Calculations with r2SCAN in VASP supplied the change in volume per atom, distance to the site's neighbours and substitution energy for the 13 point defects in crystals that contain germanium listed here.

| crystal | crystal structure | defect | change in volume (%) | mean distance to neighbours (Å) | substitution energy (eV) |
|---|---|---|---|---|---|
| LaVGe3 | P6_3/mmc | Ba-doped, cell of 30 atoms | 1.25 | 3.23 | 1.2 |
| Nb3Ge | Pm-3n | Ga-doped, cell of 32 atoms | 0.12 | 2.89 | 0.4 |
| Ti4Si3Ge | Fmmm | Sb-doped, cell of 32 atoms | 2.69 | 2.88 | 0.9 |
| Pt4SiGe | Cmmm | Sb-doped, cell of 24 atoms | 2.46 | 2.63 | 0.9 |
| MgGeAs2 | I-42d | In-doped, cell of 32 atoms | 1.50 | 2.62 | 0.4 |
| Si3Ge2 | R-3m | In-doped, cell of 30 atoms | 1.49 | 2.55 | 0.9 |
| SiGe7 | Amm2 | Al-doped, cell of 32 atoms | 0.15 | 2.47 | 0.2 |
| Si3Ge | Imm2 | P-doped, cell of 32 atoms | −0.83 | 2.36 | 0.3 |
| Si5Ge2 | Imm2 | C-doped, cell of 28 atoms | −4.76 | 2.01 | 1.3 |
| Si2GeN4 | R3m | C-doped, cell of 28 atoms | 1.14 | 1.95 | 3.9 |
| SiGeO4 | P-42_1m | Ga-doped, cell of 24 atoms | 1.11 | 1.94 | 1.2 |
| HfGe5N8 | I-4 | Al-doped, cell of 28 atoms | 0.17 | 1.91 | −1.6 |
| Si5Ge2C3 | Cm | P-doped, cell of 30 atoms | −0.28 | 1.83 | 0.3 |

The spread in substitution energy is bounded by Al-doped HfGe5N8, at −1.6 eV, and C-doped Si2GeN4, at 3.9 eV. Knowing the substitution energy of one of these crystals says little about its change in volume per atom.

Only neutral defects are treated, and the energies assume that atoms are exchanged with the pure elements.